For 8 crystals of space group Fm-3m, the mean nearest-neighbour distance and band gap were calculated in SIESTA 5.4.2 at the vdW-DF-cx level and are listed in the table.

```json
[
  {"crystal": "K3LaI6", "mean nearest-neighbour distance (Å)": 3.409, "band gap (eV)": 3.35},
  {"crystal": "K3LaBr6", "mean nearest-neighbour distance (Å)": 3.179, "band gap (eV)": 3.93},
  {"crystal": "K3LaCl6", "mean nearest-neighbour distance (Å)": 3.025, "band gap (eV)": 4.65},
  {"crystal": "Rb2TeBr6", "mean nearest-neighbour distance (Å)": 2.975, "band gap (eV)": 1.73},
  {"crystal": "Rb2SeCl6", "mean nearest-neighbour distance (Å)": 2.700, "band gap (eV)": 2.13},
  {"crystal": "Cu6PtAs", "mean nearest-neighbour distance (Å)": 2.615, "band gap (eV)": 0.00},
  {"crystal": "Rb2NaRhF6", "mean nearest-neighbour distance (Å)": 2.224, "band gap (eV)": 1.91},
  {"crystal": "BaNb2PbO6", "mean nearest-neighbour distance (Å)": 2.207, "band gap (eV)": 0.00}
]
```

The mean nearest-neighbour distance is largest for K3LaI6 and smallest for BaNb2PbO6, with values of 3.409 Å and 2.207 Å. Crystals with a larger mean nearest-neighbour distance mostly have a larger band gap as well. Compare K3LaI6 and K3LaCl6: the mean nearest-neighbour distance of K3LaI6 is larger (3.409 Å against 3.025 Å), while its band gap of 3.35 eV is smaller than the 4.65 eV of K3LaCl6. With a mean nearest-neighbour distance of 2.224 Å for Rb2NaRhF6 and 2.207 Å for BaNb2PbO6, the two are close in mean nearest-neighbour distance, yet their band gaps differ clearly: 1.91 eV against 0.00 eV. Down the group, the mean nearest-neighbour distance grows steadily (K3LaCl6 3.025 Å, K3LaBr6 3.179 Å, K3LaI6 3.409 Å).